# Lattice parameter a, density and maximum zone-centre phonon frequency without LO shift of crystals of the CsCl type

The table lists the lattice parameter a, density and maximum zone-centre phonon frequency without LO shift of 10 crystals of the CsCl type. All values were calculated with EAM in LAMMPS.

| crystal | a (Å) | density (g/cm³) | max. phonon at Γ, no LO shift (cm⁻¹) |
|---|---|---|---|
| TaPt | 3.28 | 17.760 | 127 |
| AgPb | 3.59 | 11.302 | 105 |
| TaCo | 3.05 | 14.080 | 223 |
| AuW | 3.24 | 18.644 | 140 |
| AuPd | 3.18 | 15.655 | 147 |
| TiCu | 3.09 | 6.297 | 253 |
| CoNi | 2.81 | 8.829 | 280 |
| AgW | 3.21 | 14.693 | 193 |
| NiPt | 2.91 | 17.107 | 219 |
| CuW | 3.04 | 14.645 | 232 |

By lattice parameter a, AgPb comes out on top with 3.59 Å and CoNi at the bottom with 2.81 Å. Where the lattice parameter a is larger, the maximum zone-centre phonon frequency without LO shift is usually lower. TiCu and NiPt are an exception. TiCu has a larger lattice parameter a than NiPt (3.09 Å and 2.91 Å), but a higher maximum zone-centre phonon frequency without LO shift (253 cm⁻¹ and 219 cm⁻¹).